**Calculated net spin moment per atom and degree of spin polarisation near the Fermi level of crystals that contain cobalt**

Using rSCAN as implemented in VASP, the net spin moment per atom and degree of spin polarisation near the Fermi level were computed for 10 crystals that contain cobalt. The table summarizes these values.

```
crystal                    net moment per atom (μB)  degree of spin polarisation (%)
FeCo (Cmmm)                                     2.3                             49.1
TiTaCo2 (P4/mmm)                                0.7                             77.8
Fe3Co2Pt (P-3m1)                                2.3                             69.8
SrCoO3 (cubic perovskite)                       0.5                             70.2
TiAlCo2 (P4/mmm)                                0.3                             94.6
AlCo (CsCl type)                                0.1                             56.3
CoO (rock salt)                                 1.5                             99.5
LaCo5 (P6/mmm)                                  1.3                             77.7
Co3Ni3Pt2 (P-4m2)                               1.1                             60.3
Fe2CoNi (P4/mmm)                                2.1                             72.5
```

Of all the entries, FeCo shows the lowest degree of spin polarisation near the Fermi level and CoO the highest, with values of 49.1 % and 99.5 % respectively. Knowing the degree of spin polarisation near the Fermi level of a crystal in this table does not allow a reliable guess at its net spin moment per atom.